Below are minimum optical phonon frequency, longitudinal speed of sound and elastic constant C44 of 18 crystals of three elements, all computed with PBEsol in the unnamed plane-wave code.

| crystal | min. optical phonon at Γ (cm⁻¹) | longitudinal speed of sound (km/s) | C44 (GPa) |
|---|---|---|---|
| La2CuAg (P4/mmm) | 68.32 | 3.28 | 25 |
| AlCoCu (I4mm) | 210.44 | 6.28 | 133 |
| ZrTiGe (R3m) | 194.21 | 4.98 | 75 |
| ScHfN2 (R-3m) | 186.56 | 7.28 | 193 |
| InCu2Au (P-3m1) | 64.42 | 3.54 | 50 |
| CaRu4Sn6 (I-42m) | 66.01 | 4.86 | 65 |
| TaNb2W5 (I4/mmm) | 141.97 | 5.07 | 100 |
| Zn2TeSe (P3m1) | 43.96 | 4.01 | 21 |
| AlWN2 (P-3m1) | 216.24 | 7.53 | 201 |
| Mg2Ni3N (R-3m) | -317.56 | 6.14 | 38 |
| CuAg2Ru (P3m1) | 57.16 | 4.73 | 40 |
| In6AsN5 (P31m) | 69.84 | 5.10 | 39 |
| AlGaSe3 (R-3) | 62.82 | 4.58 | 20 |
| RhIrW6 (Pm-3) | 85.30 | 5.17 | 94 |
| TaWMo2 (F-43m) | 187.83 | 5.47 | 104 |
| CaNiCl3 (cubic perovskite) | -116.98 | 4.81 | 8 |
| Al2CuPt (P3m1) | 80.56 | 4.65 | 42 |
| NbNi4P2 (P4_2/mnm) | 126.85 | 6.75 | 116 |

Elastic constant C44 ranges from 8 GPa for CaNiCl3 to 201 GPa for AlWN2. As elastic constant C44 rises, minimum optical phonon frequency mostly rises too. Against this tendency, the elastic constant C44 of NbNi4P2 exceeds that of ZrTiGe (116 GPa against 75 GPa), while its minimum optical phonon frequency is lower: 126.85 cm⁻¹ against 194.21 cm⁻¹. Averaged over the 4 crystals that contain tungsten, the elastic constant C44 is 125 GPa. Over the remaining crystals it is 62 GPa. Imaginary frequencies are listed as negative values. Where one appears, the structure is not stable in this form.